Calculated densities of states near the Fermi level for crystals of space group I4_1/amd

Densities of states near the Fermi level of 10 crystals of space group I4_1/amd, from WC calculations in FLEUR. The structures used had been relaxed with PBEsol. Mean atomic mass comes from the formula alone.

| crystal | DOS within 0.2 eV of the Fermi level (states/eV per atom) | mean atomic mass (u) |
|---|---|---|
| NbCu | 1.092 | 78.23 |
| CuPt | 0.797 | 129.31 |
| Mo2N | 0.676 | 68.64 |
| IrO2 | 0.590 | 74.74 |
| W2N | 0.572 | 127.23 |
| In | 0.534 | 114.82 |
| Ti2N | 0.415 | 36.58 |
| Ge | 0.391 | 72.63 |
| Si | 0.357 | 28.09 |
| CaSi2 | 0.262 | 32.08 |

Density of states near the Fermi level and mean atomic mass tend to rise together in this table. Against the trend, Mo2N has a higher density of states near the Fermi level than In, 0.676 states/eV per atom against 0.534 states/eV per atom, while its mean atomic mass of 68.64 u is lower than the 114.82 u of In. The highest density of states near the Fermi level belongs to NbCu at 1.092 states/eV per atom, the lowest density of states near the Fermi level to CaSi2 at 0.262 states/eV per atom.